### Table of minimum direct gaps for crystals that contain aluminium

The following data cover 10 crystals that contain aluminium. Their minimum direct gaps were calculated with LDA, using FLEUR. The structures used had previously been relaxed with PBEsol. The column of mean atomic mass follows directly from each formula rather than from the calculations.

```
crystal	structure	mean atomic mass (u)	minimum direct gap (eV)
ScAlIn4N6	P3m1	51	0.73
AlGaAg2O4	C2/m	47	1.12
Al2CdS4	I-4	42	2.74
Al3InP4	Amm2	40	1.37
Zn3AlInO6	R3m	39	1.33
ZnAl2S4	spinel	35	2.32
Y2ScAlO6	P-6m2	35	3.05
Na2AlGaO4	C2/m	26	4.00
LiZnAlF6	P312	24	6.01
Al2O3	R-3c	20	6.07
```

The minimum direct gap ranges from 0.73 eV for ScAlIn4N6 to 6.07 eV for Al2O3. Where the mean atomic mass is higher, the minimum direct gap is generally smaller. Compare Al2CdS4 with Zn3AlInO6: the mean atomic mass is 42 u for Al2CdS4 and 39 u for Zn3AlInO6, so higher for Al2CdS4, whereas the minimum direct gap of Al2CdS4, 2.74 eV, is larger than that of Zn3AlInO6, 1.33 eV.